### Calculated band gap and surface energy for films with (100) faces that contain hydrogen

PBE calculations with Quantum ESPRESSO 7.5 were performed for 6 films with (100) faces that contain hydrogen, and the resulting band gap and surface energy are given in the table.

\begin{tabular}{lrrrr}
\hline
crystal & crystal structure & film & band gap (eV) & surface energy (J/m²) \\
\hline
Na3HF2(100) & C2/m & 15.1 Å & 3.52 & 0.52 \\
MgH2(100) & rutile & 11.3 Å & 3.30 & 0.54 \\
CaH2(100) & Pnma & 11.8 Å & 3.13 & 0.54 \\
CaMgH4(100) & P2\_1/m & 5.8 Å & 2.81 & 0.71 \\
AlCuH4(100) & Cmmm & 8.8 Å & 0.00 & 0.88 \\
ZrCoH3(100) & Cmcm & 3.5 Å & 0.00 & 1.51 \\
\hline
\end{tabular}

Crystals with a higher surface energy tend to show a smaller band gap.